The maximum zone-centre phonon frequency without LO shift, minimum optical phonon frequency, volume per atom and bulk modulus of crystals of three elements

For 11 crystals of three elements, the maximum zone-centre phonon frequency without LO shift, minimum optical phonon frequency, volume per atom and bulk modulus were calculated with HSE06 in the unnamed plane-wave code. The values are collected in the following table.

```
crystal              max. phonon at Γ, no LO shift (cm⁻¹)  min. optical phonon at Γ (cm⁻¹)  volume per atom (Å³)  bulk modulus (GPa)
HfTi2C3 (Immm)                                     699.06                              210                10.861              260.97
NiCu4Sn (C2)                                       236.42                               86                13.216              127.27
LuSiO (R-3m)                                       475.30                               96                16.352              116.92
TaAl10W (P312)                                     401.05                              117                15.593              127.96
AlGaSe5 (I-4)                                      387.03                               76                25.380               20.41
Y3ZnN (Pm-3m)                                      365.06                               96                21.752               85.51
NbWMo2 (F-43m)                                     257.65                              193                16.006              271.67
BaMgAl3 (I-4m2)                                    316.37                              111                25.054               47.57
Ta2Al3Rh (P6_3/mmc)                                534.41                               76                15.163              191.26
CdWN2 (P6_3/mmc)                                   718.77                               45                11.134              245.70
Al3Cu2Ru (P4/mmm)                                  407.71                              117                13.245              147.93
```

Crystals with a higher bulk modulus tend to have a smaller volume per atom. The comparison of NbWMo2 with NiCu4Sn departs from the trend: the bulk modulus is 271.67 GPa for NbWMo2 and 127.27 GPa for NiCu4Sn, but the volume per atom is 16.006 Å³ and 13.216 Å³, so NbWMo2 has the larger value. The bulk modulus ranges from 20.41 GPa for AlGaSe5 to 271.67 GPa for NbWMo2.